**Computed values: band gap and mean nearest-neighbour distance of crystals that contain oxygen**

The table covers 13 crystals that contain oxygen. Its columns give the band gap and mean nearest-neighbour distance, computed with PBE in GPAW. Measured band gaps are usually larger than those calculated with PBE.

| crystal | structure | band gap (eV) | mean nearest-neighbour distance (Å) |
|---|---|---|---|
| CrO2 | P4_2/mnm | 0.00 | 1.91 |
| SrSb2O6 | P-31m | 2.89 | 2.08 |
| KScTi2O6 | P4/mmm | 1.40 | 2.07 |
| Ca4ZnO5 | I4/m | 3.04 | 2.31 |
| Sr2TiPbO6 | I4/m | 1.60 | 2.13 |
| NbInO4 | Pban | 2.13 | 1.94 |
| CaSc2CO2 | I4/mmm | 0.66 | 2.24 |
| Na2GeSnO4 | P-6m2 | 0.00 | 2.13 |
| CaMoSnO6 | P312 | 1.97 | 2.01 |
| MgZn2HgO4 | P3m1 | 0.00 | 2.02 |
| MoTe2O9 | P4/mmm | 0.00 | 1.90 |
| TiO2 | P3_221 | 3.36 | 1.82 |
| LaSc2AlO6 | P-3m1 | 3.02 | 2.11 |

Do not look for a pattern between mean nearest-neighbour distance and band gap here. The table shows none. A near match in mean nearest-neighbour distance (2.01 Å for CaMoSnO6, 2.02 Å for MgZn2HgO4) does not mean a near match in band gap. Here it is 1.97 eV against 0.00 eV. Ca4ZnO5 has the largest mean nearest-neighbour distance in the table, at 2.31 Å. TiO2 has the smallest mean nearest-neighbour distance, at 1.82 Å.